Listed are 13 films that contain titanium with their electron affinity and mean nearest-neighbour distance, as calculated with PBE in Quantum ESPRESSO.

```json
[
  {"crystal": "Zr2TiO6(010)", "crystal structure": "–", "film": "8 Å, Ti at the surface", "electron affinity (eV)": 2.75, "mean nearest-neighbour distance (Å)": 1.958},
  {"crystal": "TiSiC2(11-20)", "crystal structure": "P3m1", "film": "8.0 Å", "electron affinity (eV)": 3.62, "mean nearest-neighbour distance (Å)": 1.899},
  {"crystal": "Mg2TiSnO6(0001)", "crystal structure": "–", "film": "9 Å, Sn at the surface", "electron affinity (eV)": 3.64, "mean nearest-neighbour distance (Å)": 1.910},
  {"crystal": "Mg2TiSiO6(0001)", "crystal structure": "–", "film": "9 Å, Si at the surface", "electron affinity (eV)": 3.79, "mean nearest-neighbour distance (Å)": 1.802},
  {"crystal": "Zr2HfTiO8(010)", "crystal structure": "Cmmm", "film": "6.8 Å", "electron affinity (eV)": 3.87, "mean nearest-neighbour distance (Å)": 1.963},
  {"crystal": "TiO2(001)", "crystal structure": "P4_2/mnm", "film": "8.9 Å", "electron affinity (eV)": 3.89, "mean nearest-neighbour distance (Å)": 1.805},
  {"crystal": "Ti2N2O(010)", "crystal structure": "Cc", "film": "10.3 Å", "electron affinity (eV)": 4.64, "mean nearest-neighbour distance (Å)": 1.885},
  {"crystal": "TiWO5(100)", "crystal structure": "Pmn2_1", "film": "7.6 Å", "electron affinity (eV)": 4.69, "mean nearest-neighbour distance (Å)": 1.778},
  {"crystal": "HfTiSe4(010)", "crystal structure": "P2_1/m", "film": "7.7 Å", "electron affinity (eV)": 5.16, "mean nearest-neighbour distance (Å)": 2.471},
  {"crystal": "TiSnO4(010)", "crystal structure": "Cmmm", "film": "6.7 Å", "electron affinity (eV)": 5.22, "mean nearest-neighbour distance (Å)": 1.962},
  {"crystal": "TiVO4(010)", "crystal structure": "Cmmm", "film": "6.6 Å", "electron affinity (eV)": 5.23, "mean nearest-neighbour distance (Å)": 1.847},
  {"crystal": "Ti3S2O4(001)", "crystal structure": "–", "film": "7 Å, S at the surface", "electron affinity (eV)": 5.74, "mean nearest-neighbour distance (Å)": 2.019},
  {"crystal": "Ti3SO5(100)", "crystal structure": "–", "film": "14 Å, S at the surface", "electron affinity (eV)": 6.14, "mean nearest-neighbour distance (Å)": 1.958}
]
```

The mean nearest-neighbour distance and the electron affinity show no clear relation in this table.